# Crystals that contain indium: band gaps

Using Quantum ESPRESSO 7.5 at the PBEsol level, the band gaps were obtained for 10 crystals that contain indium. They are listed below. Structural relaxation had been carried out beforehand with PBE. The mean atomic mass column is obtained from the formula, not from the calculations.

```
crystal              mean atomic mass (u)  band gap (eV)
AlGa2In2N5 (C222_1)                    47           0.61
AlIn5As6 (Immm)                        88           0.00
AlIn3N4 (Pm-3m)                        53           0.33
Sc3In2N5 (C2/m)                        43           1.16
Al5In3O12 (P1)                         34           2.61
ScAlInN3 (P2_1)                        38           2.33
In5Cu2 (I4/mmm)                       100           0.00
La3InN (Pm-3m)                        109           0.00
Mg3In3Ge2 (Pm)                         70           0.00
In8Sb5As3 (Pm)                        110           0.00
```

There is a general tendency for the mean atomic mass to decrease as the band gap increases. The 5 crystals that contain aluminium have a mean band gap of 1.18 eV. The others average 0.23 eV.